Calculated mean nearest-neighbour distance and surface energy of 17 films that contain indium. Method PET-OMAD-S, program UPET.

```
crystal            crystal structure    film  mean nearest-neighbour distance (Å)  surface energy (J/m²)
AlGa3InAs5(010)                   Cm   8.3 Å                                2.460                  0.623
GaIn4SbAs4(11-20)                R3m   8.6 Å                                2.591                  0.515
InBi(11-20)                NiAs type   8.7 Å                                3.114                  0.179
GaIn4As5(11-20)                  R3m   6.4 Å                                2.575                  0.549
Ga2In3AsP4(11-20)                R3m   4.1 Å                                2.393                  0.557
AlInO3(10-10)               P6_3/mmc   8.5 Å                                1.908                  1.068
InTe(010)                       C2/m   8.8 Å                                2.849                  0.245
InI(001)                        Cmcm   9.4 Å                                3.168                  0.180
Ga2In2SbAs3(010)                  Cm   8.5 Å                                2.521                  0.480
InAs(110)                zinc blende  13.1 Å                                2.623                  0.522
ScInN2(110)                   P4/mmm   4.6 Å                                2.181                  1.018
In2CO(11-20)                   P-6m2   7.7 Å                                2.177                  0.812
In2AsP(11-20)                    R3m   4.2 Å                                2.537                  0.515
In2Ge2O7(110)                   C2/m  16.0 Å                                1.826                  0.966
Sc2AlIn3N6(010)                 C2/m  14.4 Å                                2.142                  1.869
AlIn2Sb3(100)                  I-4m2   9.2 Å                                2.741                  0.468
In3Sb2As(11-20)                 P3m1   4.5 Å                                2.698                  0.381
```

- Mostly, a crystal with a higher surface energy has a smaller mean nearest-neighbour distance.
- Against the trend, InAs(110) has a higher surface energy than Ga2In2SbAs3(010), 0.522 J/m² against 0.480 J/m², while its mean nearest-neighbour distance of 2.623 Å is larger than the 2.521 Å of Ga2In2SbAs3(010).
- A further exception: although the surface energy of Sc2AlIn3N6(010) (1.869 J/m²) is higher than that of In2Ge2O7(110) (0.966 J/m²), the mean nearest-neighbour distance of Sc2AlIn3N6(010) (2.142 Å) is larger than that of In2Ge2O7(110) (1.826 Å).
- Crystals that contain aluminium (4 of them) average 1.007 J/m² in surface energy, against 0.532 J/m² for the others.